**Calculated values of elastic constant C13, mean nearest-neighbour distance and density for crystals of two elements**

The elastic constant C13, mean nearest-neighbour distance and density of 14 crystals of two elements are listed in the table below. All values were calculated with MACE-MPA-0 in MACE 0.3.16.

```
crystal	structure	C13 (GPa)	mean nearest-neighbour distance (Å)	density (g/cm³)
Mn2N	P-31m	48.05	1.9419	7.00
CoCu	P-3m1	87.11	2.4753	8.91
Si7Sn3	R3m	49.52	2.4776	3.72
Al4Ge	R-3m	33.15	2.4778	2.38
Pd3Se2	R32	42.02	2.5539	8.15
V6Mo	R-3	172.13	2.5633	6.95
Cu5W	P6_322	119.17	2.5860	10.98
Ta3Cu2	P-3m1	127.01	2.5899	13.45
PtIr9	P-6m2	243.08	2.7257	21.97
Mo3Sb2	R-3m	71.34	2.7286	9.19
Pd4Mo	I4/m	166.26	2.7502	11.33
BaGe5	P6/mmm	22.10	2.7965	5.95
YGa5	P6/mmm	39.09	2.8023	6.01
AuPd	P4/mmm	135.21	2.8455	15.02
```

- The highest elastic constant C13 in the table is found for PtIr9 (243.08 GPa), and the lowest elastic constant C13 for BaGe5 (22.10 GPa).
- Crystals with a higher density tend to have a higher elastic constant C13 as well.
- Counter to the trend, Cu5W shows an elastic constant C13 of 119.17 GPa, which is lower than the 172.13 GPa found for V6Mo, even though Cu5W has the higher density (10.98 g/cm³ against 6.95 g/cm³).
- Likewise, the density of Pd3Se2 is higher than that of Si7Sn3 (8.15 g/cm³ compared with 3.72 g/cm³), whereas its elastic constant C13 is lower (42.02 GPa against 49.52 GPa).
- For Mn2N and V6Mo, the density is almost identical (7.00 g/cm³ against 6.95 g/cm³), whereas the elastic constant C13 differs clearly (48.05 GPa against 172.13 GPa).